Computed ionisation energy, layer spacing and energy above the bulk of sheets that contain selenium

Below are the ionisation energy, layer spacing and energy above the bulk of 16 sheets that contain selenium. These were computed, not measured. We used r2SCAN+D3(BJ) as run in the unnamed plane-wave code.

| crystal | form | ionisation energy (eV) | layer spacing (Å) | energy above the bulk (J/m²) |
|---|---|---|---|---|
| Al2Se5 | 4 layers | 5.5 | 6.30 | 0.3 |
| PtSn2Se2S4 | 2 layers | 6.4 | 5.90 | 0.3 |
| Hf3Se5S | 2 layers | 5.9 | 6.20 | 0.4 |
| Hf3SnSe2S6 | 2 layers | 6.6 | 6.05 | 0.3 |
| HfTiSe4 | 3 layers | 5.6 | 6.13 | 0.4 |
| HfSe2 | 4 layers | 5.9 | 6.36 | 0.3 |
| Zr2HfSe6 | 3 layers | 5.9 | 6.17 | 0.4 |
| ZrSeS | 2 layers | 6.2 | 6.08 | 0.3 |
| Hf2TiSe4S2 | 2 layers | 5.8 | 6.07 | 0.4 |
| BiSe2 | 3 layers | 5.0 | 4.84 | 0.5 |
| Hf2SeS3 | 2 layers | 6.3 | 6.01 | 0.3 |
| SbSe2 | 2 layers | 5.0 | 5.17 | 0.4 |
| MgPSe3 | 2 layers | 6.3 | 6.74 | 0.3 |
| Sn2SeS3 | 3 layers | 6.8 | 6.03 | 0.3 |
| HfTi2Se6 | 2 layers | 5.5 | 6.11 | 0.4 |
| Hf3SeS5 | 2 layers | 6.4 | 5.98 | 0.3 |

We saw a tendency in the table. Where the ionisation energy was higher, the energy above the bulk was mostly lower. Hf3Se5S went against this. Its ionisation energy was higher than that of Al2Se5 (5.9 eV against 5.5 eV). Yet its energy above the bulk was higher: 0.4 J/m² against 0.3 J/m². The 3 crystals that contain tin had a mean ionisation energy of 6.6 eV. The others averaged 5.8 eV.